Crystals of two elements: bulk modulus, volume per atom and density of states near the Fermi level

For 18 crystals of two elements, the bulk modulus, volume per atom and density of states near the Fermi level given here were calculated with rev-vdW-DF2, using CP2K 2026.2.

| crystal | bulk modulus (GPa) | volume per atom (Å³) | DOS within 0.2 eV of the Fermi level (states/eV per atom) |
|---|---|---|---|
| InSe (rock salt) | 51.93 | 25.9 | 0.52 |
| LaH2 (fluorite) | 69.96 | 15.0 | 0.29 |
| LuAl2 (cubic Laves) | 85.69 | 19.0 | 0.61 |
| YP (rock salt) | 89.72 | 22.6 | 0.10 |
| Ag3Pt (Cu3Au type) | 130.85 | 17.0 | 0.32 |
| CdO (rock salt) | 132.16 | 13.5 | 0.27 |
| NbP (P6_3/mmc) | 138.16 | 19.4 | 0.51 |
| PtSi2 (Pnnm) | 149.82 | 16.2 | 0.34 |
| AlNi (CsCl type) | 161.17 | 12.0 | 0.41 |
| AlRu (CsCl type) | 202.50 | 13.6 | 0.81 |
| AgPt3 (Cu3Au type) | 217.99 | 15.8 | 0.92 |
| RuSi (CsCl type) | 250.64 | 12.7 | 0.12 |
| TiOs (CsCl type) | 255.90 | 14.6 | 0.22 |
| HfN (rock salt) | 277.90 | 11.5 | 0.30 |
| IrO2 (rutile) | 283.45 | 10.7 | 0.48 |
| NbN (NiAs type) | 312.17 | 11.0 | 0.31 |
| NbN (rock salt) | 314.37 | 10.8 | 0.50 |
| NbN (WC type) | 319.73 | 11.0 | 0.12 |

- At 319.73 GPa, the bulk modulus of NbN (WC type) is the highest listed here. The lowest value, 51.93 GPa, is that of InSe.
- In general, the volume per atom tends to be smaller where the bulk modulus is higher, though not in every case.
- NbP goes against this trend. Its bulk modulus is higher than that of LaH2, 138.16 GPa against 69.96 GPa. Yet its volume per atom is larger, 19.4 Å³ against 15.0 Å³.
- For the 4 crystals in the table that contain nitrogen, the mean bulk modulus comes to 306.04 GPa. The remaining crystals have a mean of 158.57 GPa.